This table contains 9 crystals of space group C2/m that contain carbon. Their formation energy and mean nearest-neighbour distance were computed with SevenNet-l3i5 in SevenNet.

| crystal | formation energy (eV/atom) | mean nearest-neighbour distance (Å) |
|---|---|---|
| Cr2Mo2C3 | -0.022 | 1.996 |
| HfV2C3 | -0.554 | 2.109 |
| Ta2CrC3 | -0.327 | 2.144 |
| Ti2WMoC4 | -0.492 | 2.169 |
| HfTa2C3 | -0.801 | 2.242 |
| HfNb2C3 | -0.724 | 2.252 |
| Hf2CN | -1.447 | 2.258 |
| Zr6CN5 | -1.605 | 2.305 |
| Zr6As5C | -1.073 | 2.511 |

In most cases, the formation energy is lower where the mean nearest-neighbour distance is larger. An exception is formed by Ta2CrC3 and HfV2C3: Ta2CrC3 has the larger mean nearest-neighbour distance (2.144 Å against 2.109 Å), yet its formation energy is higher (-0.327 eV/atom against -0.554 eV/atom).